# Calculated electron affinity, band gap and ionisation energy for films that contain silicon

The table below gives the electron affinity, band gap and ionisation energy of 7 films that contain silicon, as calculated with PBEsol+D3 in GPAW. The crystal structures had been relaxed with PBEsol before these calculations were made.

| crystal | crystal structure | film | electron affinity (eV) | band gap (eV) | ionisation energy (eV) |
|---|---|---|---|---|---|
| Si2GeSnC2(010) | Cm | 6.9 Å | 4.579 | 0.2 | 4.8 |
| SnGeSiC(11-20) | P3m1 | 7.4 Å | 4.338 | 0.3 | 4.6 |
| Ge2SiN4(010) | P2_1/m | 7.6 Å | 4.884 | 1.0 | 5.9 |
| SiC(110) | zinc blende | 12.3 Å, H-capped | 3.257 | 1.7 | 5.0 |
| SnSiO4(010) | P2_1/c | 9.1 Å | 5.820 | 1.8 | 7.6 |
| SiGeO4(001) | P2_1 | 7.0 Å | 4.649 | 3.2 | 7.8 |
| SiO2(0001) | P3_221 | 5.4 Å | 4.714 | 3.5 | 8.3 |

The ionisation energy and the band gap broadly rise together: the crystals with a higher ionisation energy mostly have a larger band gap. An exception is seen with Si2GeSnC2(010) and SnGeSiC(11-20): Si2GeSnC2(010) has the higher ionisation energy (4.8 eV against 4.6 eV), yet its band gap (0.2 eV) is smaller than that of SnGeSiC(11-20) (0.3 eV). The 3 crystals that contain oxygen have a mean band gap of 2.8 eV, and the others one of 0.8 eV.